Using UPET at the PET-OMAD-S level, we have calculated the maximum zone-centre phonon frequency without LO shift and volume per atom of 11 crystals that contain arsenic, and the table below sets them side by side.

| crystal | max. phonon at Γ, no LO shift (cm⁻¹) | volume per atom (Å³) |
|---|---|---|
| LuAsO4 (I4_1/amd) | 832 | 13.1 |
| Al3SbAs2 (Imm2) | 346 | 24.8 |
| Al3SbAs4 (P-43m) | 331 | 25.0 |
| AlGaIn2As4 (Pmm2) | 333 | 25.4 |
| HgPbAsBr (R3m) | 233 | 35.1 |
| LiMg4As3 (P-6m2) | 494 | 21.2 |
| AlGa3As3P (Pm) | 406 | 22.1 |
| BaCaAsI (Pmm2) | 233 | 46.4 |
| Al3In2As3P2 (R3m) | 427 | 23.9 |
| Ga3Sb4As2P5 (R3m) | 349 | 27.2 |
| Nb2As3P (Cm) | 335 | 17.3 |

The volume per atom is largest for BaCaAsI, where it reaches 46.4 Å³, and smallest for LuAsO4, where it comes to 13.1 Å³. We can see a general tendency here: where the maximum zone-centre phonon frequency without LO shift is higher, the volume per atom is mostly smaller. Looking closely, Al3In2As3P2 and Nb2As3P do not fit the pattern. The maximum zone-centre phonon frequency without LO shift is 427 cm⁻¹ for Al3In2As3P2 and 335 cm⁻¹ for Nb2As3P, while the volume per atom is 23.9 Å³ for Al3In2As3P2 and 17.3 Å³ for Nb2As3P, so the volume per atom of Al3In2As3P2 is larger.